Crystals of space group Imm2: lattice parameter a, band gap and lattice thermal conductivity at 300 K

The lattice parameter a, band gap and lattice thermal conductivity at 300 K of 9 crystals of space group Imm2 were calculated with r2SCAN. The program was the unnamed code. The results are in the table. Note the mean atomic mass column. It is taken from the formula, not from the calculations.

```
crystal,a (Å),band gap (eV),mean atomic mass (u),lattice thermal conductivity at 300 K (W/(m K))
ZnCd2Te3,4.52,1.3,112,5.2
In5Sb3As2,4.51,0.0,109,11.1
In5Sb2As3,4.45,0.0,104,10.9
Al2Ga3Sb5,4.35,1.0,87,36.8
Zn3Te2Se,4.23,1.6,88,11.6
Zn3TeSeS,4.06,1.6,72,12.1
Al2Ga3As5,4.01,1.5,64,33.6
Al5AsP4,3.90,1.8,33,49.1
Ga2InN3,3.28,1.1,49,81.0
```

Crystals with a higher lattice thermal conductivity at 300 K mostly have a lower mean atomic mass. The trend has exceptions. One is In5Sb3As2. Its lattice thermal conductivity at 300 K is 11.1 W/(m K), above the 10.9 W/(m K) of In5Sb2As3. But its mean atomic mass, 109 u, is higher than the 104 u of In5Sb2As3.